This table contains 14 films with (110) faces. For each, the density of states near the Fermi level and maximum atomic spin moment were calculated with PBEsol in FLEUR MaX-R8.1. The structures used here come from a prior relaxation with PBE.

| crystal | crystal structure | film | DOS within 0.2 eV of the Fermi level (states/eV per atom) | max. spin moment of an atom (μB) |
|---|---|---|---|---|
| Co2Ni5(110) | – | 9 Å, Co at the surface | 1.514 | 1.951 |
| Ni5Pd2(110) | – | 9 Å, Pd at the surface | 1.652 | 0.790 |
| Zr2Fe3Rh5(110) | – | 11 Å, Zr at the surface | 1.026 | 3.147 |
| FeRh(110) | – | 11 Å, Fe at the surface | 0.866 | 3.244 |
| FeNi(110) | P4/mmm | 5.3 Å | 1.027 | 2.957 |
| Fe3Ni2(110) | I4/mmm | 7.1 Å | 1.062 | 2.970 |
| AlFe(110) | CsCl type | 6.1 Å | 1.298 | 1.888 |
| YZr2Cu3(110) | – | 7 Å, Zr at the surface | 1.465 | 0.000 |
| Ni2AuPt(110) | – | 8 Å, Au at the surface | 1.479 | 0.709 |
| Al3Co5Pt2(110) | – | 10 Å, Pt at the surface | 1.029 | 1.473 |
| MnNi(110) | CsCl type | 6.2 Å | 0.721 | 3.648 |
| FeCoPt2(110) | Pmmm | 8.8 Å | 0.992 | 3.095 |
| Ni(110) | – | 9 Å, Ni at the surface | 1.922 | 0.785 |
| Fe(110) | bcc | 8.0 Å | 1.196 | 2.563 |

In most cases, a higher density of states near the Fermi level goes with a smaller maximum atomic spin moment. Compared with YZr2Cu3(110), Ni5Pd2(110) has a higher density of states near the Fermi level (1.652 states/eV per atom against 1.465 states/eV per atom) but a maximum atomic spin moment that is larger (0.790 μB against 0.000 μB). This pair runs against the tendency.